Work function and density of states near the Fermi level computed for films with (11-20) faces

This table lists the work function and density of states near the Fermi level of 7 films with (11-20) faces, calculated with vdW-DF-cx in SIESTA 5.4.2. Structural relaxation was carried out separately, with PBEsol, before the properties were computed.

| crystal | crystal structure | film | work function (eV) | DOS within 0.2 eV of the Fermi level (states/eV per atom) |
|---|---|---|---|---|
| ZrTiN2(11-20) | P-6m2 | 9.1 Å | 3.07 | 0.528 |
| HfTiCN(11-20) | R3m | 6.3 Å | 3.12 | 0.441 |
| Ba2AuPtAs2(11-20) | P-6m2 | 6.6 Å | 3.15 | 0.710 |
| TiNbCN(11-20) | P3m1 | 7.4 Å | 3.47 | 0.540 |
| InAg(11-20) | WC type | 6.3 Å | 3.85 | 0.340 |
| AlCu(11-20) | WC type | 12.4 Å | 4.04 | 0.293 |
| CoRh(11-20) | WC type | 5.2 Å | 4.36 | 1.592 |

The density of states near the Fermi level does not follow the work function in any evident way within this set. Of the crystals listed, 3 contain titanium. Their mean work function is 3.22 eV, against 3.85 eV for the remainder. Within the table, the work function is largest for CoRh(11-20), at 4.36 eV, and smallest for ZrTiN2(11-20), at 3.07 eV.